Using HSE06 in VASP, we calculated the electron affinity, minimum direct gap and mean nearest-neighbour distance of 9 films that contain aluminium, and the results are listed below.

| crystal | crystal structure | film | electron affinity (eV) | minimum direct gap (eV) | mean nearest-neighbour distance (Å) |
|---|---|---|---|---|---|
| CaAl2O4(010) | P2_1/m | 3.8 Å | 1.3 | 5.237 | 1.92 |
| AlBN2(11-20) | R3m | 5.7 Å | 2.1 | 4.132 | 1.54 |
| Al2AsP(100) | Pmn2_1 | 3.9 Å | 3.5 | 2.957 | 2.32 |
| ZnAlSbTe(11-20) | R3m | 8.7 Å | 3.5 | 2.350 | 2.63 |
| AlInAs2(11-20) | P3m1 | 12.4 Å | 3.7 | 1.853 | 2.49 |
| InAlN2(010) | Pna2_1 | 10.0 Å | 3.7 | 2.456 | 1.91 |
| AlInP2(110) | I-42d | 8.0 Å | 3.8 | 2.494 | 2.38 |
| AlGa2As2P(010) | Imm2 | 5.9 Å | 4.8 | 1.319 | 2.39 |
| Al4Sb2AsP(010) | Cm | 6.2 Å | 4.9 | 0.784 | 2.45 |

On the whole, minimum direct gap and electron affinity pull in opposite directions here: where the minimum direct gap is larger, the electron affinity is usually smaller. Exceptions exist. Take AlInP2(110): its minimum direct gap, 2.494 eV, is larger than that of ZnAlSbTe(11-20), 2.350 eV. Yet its electron affinity, 3.8 eV, is larger than that of ZnAlSbTe(11-20), 3.5 eV.